**Computed Poisson's ratio, Debye temperature and lattice parameter a for crystals of space group P-4m2 that contain nickel**

The table below lists the Poisson's ratio, Debye temperature and lattice parameter a of 9 crystals of space group P-4m2 that contain nickel, as calculated with SevenNet-l3i5 in SevenNet 0.13.0.

```
crystal	Poisson's ratio	elastic Debye temperature (K)	a (Å)
Li3Mg2In2Ni	0.32	256.15	4.5022
LiMg2In2Ni3	0.38	261.17	4.4329
Fe3Ni3Pt2	0.37	294.32	3.6492
FeCoNi3Pd3	0.31	342.96	3.7941
VFeNi3Pd3	0.33	357.69	3.7538
TiFeNi3Pd3	0.35	358.82	3.7798
MnCoNi3Pd3	0.34	368.91	3.7489
MnFeCo3Ni3	0.31	471.97	3.5299
MnCo4Ni3	0.27	474.39	3.5392
```

The lattice parameter a ranges from 3.5299 Å for MnFeCo3Ni3 to 4.5022 Å for Li3Mg2In2Ni. In general, crystals with a larger lattice parameter a have a lower Debye temperature, although the relation is not strict. This does not hold for TiFeNi3Pd3 and Fe3Ni3Pt2. The lattice parameter a is 3.7798 Å for TiFeNi3Pd3 and 3.6492 Å for Fe3Ni3Pt2, whereas the Debye temperature is 358.82 K for TiFeNi3Pd3 and 294.32 K for Fe3Ni3Pt2, so that the Debye temperature of TiFeNi3Pd3 is higher. A mean lattice parameter a of 3.6060 Å is obtained for the 3 crystals that contain manganese, against 3.9853 Å for all others.